For 7 indium vacancies we collect here the outward shift of the neighbours, defect formation energy and maximum shift of a host atom, obtained from calculations with PET-OMat-S in UPET 0.3.1.

| crystal | crystal structure | defect | mean outward shift of neighbours (Å) | defect formation energy (eV) | max. shift of a host atom (Å) |
|---|---|---|---|---|---|
| AlGaInN3 | P3m1 | In vacancy (site 2 of 2), cell of 35 atoms | 0.08 | 5.5 | 0.189 |
| GaInCdO4 | Imma | In vacancy, cell of 27 atoms | 0.16 | 8.0 | 0.193 |
| InN | wurtzite | In vacancy, cell of 35 atoms | 0.22 | 6.1 | 0.258 |
| GaInP2 | P3m1 | In vacancy, cell of 35 atoms | -0.28 | 3.7 | 0.348 |
| AlGaIn2Sb4 | Pmm2 | In vacancy, cell of 31 atoms | -0.40 | 2.0 | 0.433 |
| GaInSb2 | P-4m2 | In vacancy, cell of 31 atoms | -0.41 | 1.9 | 0.437 |
| AlIn2Sb2N | P3m1 | In vacancy (4-fold site), cell of 23 atoms | -0.49 | 0.5 | 0.579 |

- Of the crystals in the table, the In vacancy in AlIn2Sb2N has the largest maximum shift of a host atom, at 0.579 Å, and the In vacancy in AlGaInN3 the smallest, at 0.189 Å.
- The defect formation energy and the maximum shift of a host atom broadly run against each other: where the defect formation energy is higher, the maximum shift of a host atom is usually smaller.
- One exception is the In vacancy in GaInCdO4: its defect formation energy of 8.0 eV is higher than that of the In vacancy in AlGaInN3 (5.5 eV), but its maximum shift of a host atom, 0.193 Å, is larger than the 0.189 Å of the In vacancy in AlGaInN3.

Defect energies are for neutral defects, with atoms exchanged with the pure elements.